# Calculated mean nearest-neighbour distance, density and formation energy of crystals of three elements

For 15 crystals of three elements, the table shows mean nearest-neighbour distance, density and formation energy. These are results of SevenNet-0 calculations run in SevenNet. The column of mean atomic mass needs no calculation, only the formula.

\begin{tabular}{lrrrr}
\hline
crystal & mean atomic mass (u) & mean nearest-neighbour distance (Å) & density (g/cm³) & formation energy (eV/atom) \\
\hline
TaWN2 (Imm2) & 98.2 & 2.1999 & 15.022 & -0.5531 \\
Sc4S3O3 (P2/m) & 32.4 & 2.2580 & 3.406 & -2.4810 \\
LaAlO3 (P3m1) & 42.8 & 2.0318 & 5.030 & -2.8136 \\
HgCdSe2 (P3m1) & 117.7 & 2.6982 & 6.418 & -0.4169 \\
Cu3Ag3Sn2 (Amm2) & 94.0 & 2.7515 & 9.184 & 0.0272 \\
CdNiS2 (P3m1) & 58.8 & 2.2884 & 4.816 & -0.3526 \\
TaNb4N5 (R-3m) & 62.3 & 2.1830 & 9.271 & -0.9160 \\
ScGaN2 (P4/mmm) & 35.7 & 2.2075 & 5.504 & -1.0320 \\
TaNbN (P4/nmm) & 96.0 & 2.2640 & 11.892 & -0.7360 \\
TiRuO4 (Cmmm) & 35.5 & 1.9827 & 5.431 & -1.9789 \\
AlGa3P4 (Cm) & 45.0 & 2.3797 & 3.582 & -0.4827 \\
EuNi2As2 (I4/mmm) & 83.8 & 2.5400 & 8.155 & -0.7382 \\
Ge2SiN4 (P2\_1/m) & 32.8 & 1.7873 & 4.556 & -0.4548 \\
TaW2Mo (P4mm) & 161.1 & 2.7316 & 16.120 & -0.1505 \\
In3SbAs2 (I-4m2) & 102.7 & 2.7229 & 5.356 & -0.1842 \\
\hline
\end{tabular}

A higher formation energy tends to go with a larger mean nearest-neighbour distance, though not in every case. One exception: Ge2SiN4 has a higher formation energy than Sc4S3O3, −0.4548 eV/atom against −2.4810 eV/atom, but a smaller mean nearest-neighbour distance, 1.7873 Å against 2.2580 Å. At the top of the range in mean nearest-neighbour distance stands Cu3Ag3Sn2, with 2.7515 Å. At the bottom stands Ge2SiN4, with 1.7873 Å.